The table below lists the maximum gap near the Fermi level, distance to the site's neighbours and change in volume per atom of 11 bromine-doped crystals. I calculated all values with r2SCAN+rVV10 in the unnamed code.

| crystal | crystal structure | defect | max. gap near the Fermi level (eV) | mean distance to neighbours (Å) | change in volume (%) |
|---|---|---|---|---|---|
| GeSe | Pnma | Br-doped, cell of 32 atoms | 0.80 | 2.91 | -1.41 |
| TlI | Cmcm | Br-doped, cell of 24 atoms | 2.45 | 3.48 | -1.14 |
| GeSnBi4Te8 | C2/m | Br-doped, cell of 28 atoms | 0.69 | 3.10 | -0.07 |
| Ga2In2TeSe3 | Cm | Br-doped, +1% biaxial strain in the (100) plane, cell of 32 atoms | 0.68 | 2.79 | 0.19 |
| WMoS4 | P-3m1 | Br-doped, cell of 48 atoms | 0.69 | 2.65 | 0.44 |
| SnS | Pnma | Br-doped, +2.4% biaxial strain in the (100) plane, cell of 32 atoms | 1.40 | 3.04 | 0.72 |
| Cu3AsS4 | Pmn2_1 | Br-doped, cell of 32 atoms | 1.10 | 2.60 | 2.28 |
| Ag2HgSiSe2S2 | C2 | Br-doped, cell of 32 atoms | 0.53 | 2.31 | 3.31 |
| Ba4Zr3O10 | I4/mmm | Br-doped, cell of 34 atoms | 3.70 | 2.84 | 4.25 |
| SrTiO3 | cubic perovskite | Br-doped, cell of 40 atoms | 2.15 | 2.32 | 4.77 |
| C | diamond | Br-doped, cell of 54 atoms | 2.19 | 1.94 | 5.19 |

I see a general tendency for the distance to the site's neighbours to be smaller when the change in volume per atom is larger. It is a tendency, not a law. The tendency does not hold for Br-doped GeSnBi4Te8 compared with Br-doped GeSe. Although the change in volume per atom of Br-doped GeSnBi4Te8 is larger (-0.07 % against -1.41 %), its distance to the site's neighbours, 3.10 Å, is larger than the 2.91 Å of Br-doped GeSe. A second exception involves Br-doped SnS and Br-doped Ga2In2TeSe3: Br-doped SnS has the larger change in volume per atom (0.72 % against 0.19 %), yet its distance to the site's neighbours of 3.04 Å is larger than the 2.79 Å of Br-doped Ga2In2TeSe3.